The Poisson's ratio, Young's modulus and formation energy of 14 crystals of space group P1 are collected here. Each value is the result of a calculation with SevenNet-l3i5 in SevenNet 0.13.0.

| crystal | Poisson's ratio | Young's modulus (GPa) | formation energy (eV/atom) |
|---|---|---|---|
| Ca4Zr4S7O5 | 0.3115 | 69.2 | -2.2696 |
| Hf4SO7 | 0.2967 | 161.4 | -3.1743 |
| YScIn2N4 | 0.2808 | 216.9 | -0.7708 |
| LuYSiGeO7 | 0.3216 | 142.8 | -2.9347 |
| Mg4Si2GeSnO12 | 0.3072 | 99.6 | -2.3838 |
| ZnCu2GeTe2Se2 | 0.3436 | 51.7 | -0.2783 |
| SiGe3N4O2 | 0.2239 | 152.5 | -0.8346 |
| Ba2AsPBr2 | 0.3505 | 28.2 | -1.0223 |
| Cd2Ge2Bi2AsP | 0.3968 | 22.8 | 0.0484 |
| ZnCu2GeTe3Se | 0.3386 | 50.0 | -0.2374 |
| AlGa3TeSeS2 | 0.3137 | 31.9 | -0.5188 |
| TaSbO5 | 0.3181 | 191.4 | -2.0304 |
| AlAgTeS | 0.3541 | 40.2 | -0.5334 |
| AlGa3In2Sb3As3 | 0.3095 | 54.5 | -0.2199 |

- At one end of the Poisson's ratio column stands Cd2Ge2Bi2AsP with 0.3968. At the other end stands SiGe3N4O2 with 0.2239.
- The Young's modulus mostly runs against the Poisson's ratio. A higher Poisson's ratio usually comes with a lower Young's modulus.
- Not every crystal fits. TaSbO5 has the higher Poisson's ratio (0.3181, against 0.3072 for Mg4Si2GeSnO12) but the higher Young's modulus (191.4 GPa, against 99.6 GPa).
- With 0.3137 and 0.3181, AlGa3TeSeS2 and TaSbO5 have almost equal Poisson's ratios. Their Young's moduli, 31.9 GPa and 191.4 GPa, are clearly apart.